**Films with (110) faces: ionisation energy, minimum direct gap and electron affinity**

Using VASP 6.6.1 with revTPSS, the ionisation energy, minimum direct gap and electron affinity were calculated for 10 films with (110) faces, and the results are collected in the table below. For the relaxation of the crystal structures, PBE was used, a different method from the one behind these values.

| crystal | crystal structure | film | ionisation energy (eV) | minimum direct gap (eV) | electron affinity (eV) |
|---|---|---|---|---|---|
| BaSrCl2F2(110) | Imma | 4.3 Å | 7.546 | 5.990 | 1.6 |
| MgCO3(110) | Pnma | 7.0 Å | 6.502 | 4.129 | 2.4 |
| HfC(110) | zinc blende | 14.3 Å | 3.100 | 0.441 | 2.9 |
| SiGe(110) | zinc blende | 9.9 Å, H-capped | 4.613 | 1.083 | 3.5 |
| BN(110) | zinc blende | 5.1 Å | 6.489 | 3.454 | 3.8 |
| LiNO2(110) | Imm2 | 13.9 Å | 6.323 | 2.349 | 4.0 |
| PbSe(110) | rock salt | 11.0 Å | 4.494 | 0.277 | 4.3 |
| MgSnP2(110) | I-42d | 8.4 Å | 5.492 | 1.349 | 4.3 |
| InP(110) | zinc blende | 6.3 Å | 5.205 | 1.165 | 4.5 |
| InN(110) | zinc blende | 7.1 Å | 5.249 | 0.652 | 4.6 |

Looking at the ionisation energy, the two ends of the range are BaSrCl2F2(110) with 7.546 eV and HfC(110) with 3.100 eV. As a rough trend, the minimum direct gap is larger for crystals whose ionisation energy is higher. PbSe(110) departs from this tendency: its ionisation energy is higher than that of HfC(110) (4.494 eV against 3.100 eV), yet its minimum direct gap is smaller (0.277 eV against 0.441 eV).